Table of lattice parameter a, density and formation energy for crystals of space group Fm-3m that contain chlorine

This table gives the lattice parameter a, density and formation energy of 11 crystals of space group Fm-3m that contain chlorine. The values come from MACE-MPA-0 calculations run in MACE.

```
crystal   a (Å)  density (g/cm³)  formation energy (eV/atom)
K3ScCl6   10.92              1.9                      −2.129
K3SbCl6   11.28              2.1                      −1.600
Na6MnCl8  11.36              2.2                      −1.787
Li6CoCl8  10.35              2.3                      −1.663
Li6ZnCl8  10.36              2.3                      −1.772
Li6CuCl8  10.33              2.3                      −1.642
K3BiCl6   11.36              2.4                      −1.657
NaTlCl3   11.13              3.2                      −1.131
Rb2PtCl6  10.36              3.5                      −1.363
Cs2WCl6   10.68              3.6                      −1.558
Cs2PtCl6  10.70              3.7                      −1.398
```

The formation energy and the density tend to rise together. Where the formation energy is higher, the density is mostly higher too. K3SbCl6 and Li6CoCl8 form an exception. The formation energy of K3SbCl6 is −1.600 eV/atom, against −1.663 eV/atom for Li6CoCl8. The density of K3SbCl6 is 2.1 g/cm³, which is lower than the 2.3 g/cm³ of Li6CoCl8. Split the table by whether the crystals contain potassium. The 3 that do have a mean formation energy of −1.795 eV/atom. The others average −1.539 eV/atom. The formation energy ranges from −2.129 eV/atom for K3ScCl6 to −1.131 eV/atom for NaTlCl3.